We calculated the density and volume per atom of 12 crystals that contain antimony. The method was PBE, and the program was VASP. The results are in the table. Unlike the other columns, the mean atomic mass was not computed. It was derived from the formula.

| crystal | mean atomic mass (u) | density (g/cm³) | volume per atom (Å³) |
|---|---|---|---|
| InSb (CsCl type) | 118.3 | 7.1 | 27.53 |
| MoSb (P6_3/mmc) | 108.9 | 7.1 | 25.44 |
| In3Sb (Fm-3m) | 116.6 | 6.9 | 28.19 |
| Sn2Sb2Te (Fmm2) | 121.7 | 6.6 | 30.60 |
| GaSb2 (Cmcm) | 104.4 | 6.3 | 27.43 |
| Ga2TlBSb4 (Cm) | 105.2 | 6.1 | 28.69 |
| Sb2S (antifluorite) | 91.9 | 5.8 | 26.37 |
| SiSb2 (fluorite) | 90.5 | 5.7 | 26.19 |
| SbSe2 (P4/mmm) | 93.2 | 5.7 | 27.31 |
| HgSbH4 (P4/mmm) | 54.4 | 4.9 | 18.34 |
| Si2Sb (Fmmm) | 59.3 | 4.7 | 21.14 |
| SbP3 (P-6m2) | 53.7 | 3.3 | 27.39 |

A higher mean atomic mass generally went with a larger volume per atom. This was a tendency, not a strict rule. The tendency failed for MoSb and SbP3. MoSb had a higher mean atomic mass (108.9 u against 53.7 u). But its volume per atom of 25.44 Å³ was smaller than the 27.39 Å³ of SbP3. Sn2Sb2Te had the largest volume per atom in the table, 30.60 Å³. HgSbH4 had the smallest, 18.34 Å³. By mean atomic mass, HgSbH4 and SbP3 were almost twins, with 54.4 u and 53.7 u. By volume per atom they were not, with 18.34 Å³ and 27.39 Å³.